Mean nearest-neighbour distance and surface energy across films that contain manganese

This page lists the mean nearest-neighbour distance and surface energy of 13 films that contain manganese. I calculated all values with MACE-MPA-0 in MACE 0.3.16.

```json
[
  {"crystal": "MnNi2Ge(110)", "crystal structure": "Heusler", "film": "8.1 Å", "mean nearest-neighbour distance (Å)": 2.48, "surface energy (J/m²)": 1.32},
  {"crystal": "MnNiSb(110)", "crystal structure": "half-Heusler", "film": "8.4 Å", "mean nearest-neighbour distance (Å)": 2.51, "surface energy (J/m²)": 1.09},
  {"crystal": "NbMn(10-10)", "crystal structure": "R-3m", "film": "3.4 Å", "mean nearest-neighbour distance (Å)": 2.51, "surface energy (J/m²)": 1.70},
  {"crystal": "MnFe2Si(110)", "crystal structure": "Heusler", "film": "7.7 Å", "mean nearest-neighbour distance (Å)": 2.39, "surface energy (J/m²)": 2.19},
  {"crystal": "MnBi(10-10)", "crystal structure": "NiAs type", "film": "14.9 Å", "mean nearest-neighbour distance (Å)": 2.83, "surface energy (J/m²)": 0.72},
  {"crystal": "MnSb(10-10)", "crystal structure": "NiAs type", "film": "13.8 Å", "mean nearest-neighbour distance (Å)": 2.73, "surface energy (J/m²)": 0.69},
  {"crystal": "MnAl2Fe(110)", "crystal structure": "P4/mmm", "film": "6.1 Å", "mean nearest-neighbour distance (Å)": 2.48, "surface energy (J/m²)": 1.78},
  {"crystal": "MnFeNi2(100)", "crystal structure": "I-4m2", "film": "5.2 Å", "mean nearest-neighbour distance (Å)": 2.46, "surface energy (J/m²)": 2.20},
  {"crystal": "MnWAs(100)", "crystal structure": "P4/nmm", "film": "9.4 Å", "mean nearest-neighbour distance (Å)": 2.47, "surface energy (J/m²)": 1.37},
  {"crystal": "MnCo2Sb(110)", "crystal structure": "Heusler", "film": "6.3 Å", "mean nearest-neighbour distance (Å)": 2.52, "surface energy (J/m²)": 1.10},
  {"crystal": "MnGaNi2(100)", "crystal structure": "I4/mmm", "film": "5.6 Å", "mean nearest-neighbour distance (Å)": 2.50, "surface energy (J/m²)": 1.76},
  {"crystal": "MnAl2Mo3(110)", "crystal structure": "P4mm", "film": "4.4 Å", "mean nearest-neighbour distance (Å)": 2.56, "surface energy (J/m²)": 2.03},
  {"crystal": "MnBe3(111)", "crystal structure": "Cu3Au type", "film": "5.6 Å", "mean nearest-neighbour distance (Å)": 2.19, "surface energy (J/m²)": 2.22}
]
```

The largest mean nearest-neighbour distance in the table belongs to MnBi(10-10) (2.83 Å), the smallest to MnBe3(111) (2.19 Å). Where the surface energy is higher, the mean nearest-neighbour distance is usually smaller. One exception is MnAl2Mo3(110): its surface energy is higher than that of MnNi2Ge(110) (2.03 J/m² against 1.32 J/m²), yet its mean nearest-neighbour distance is larger (2.56 Å against 2.48 Å).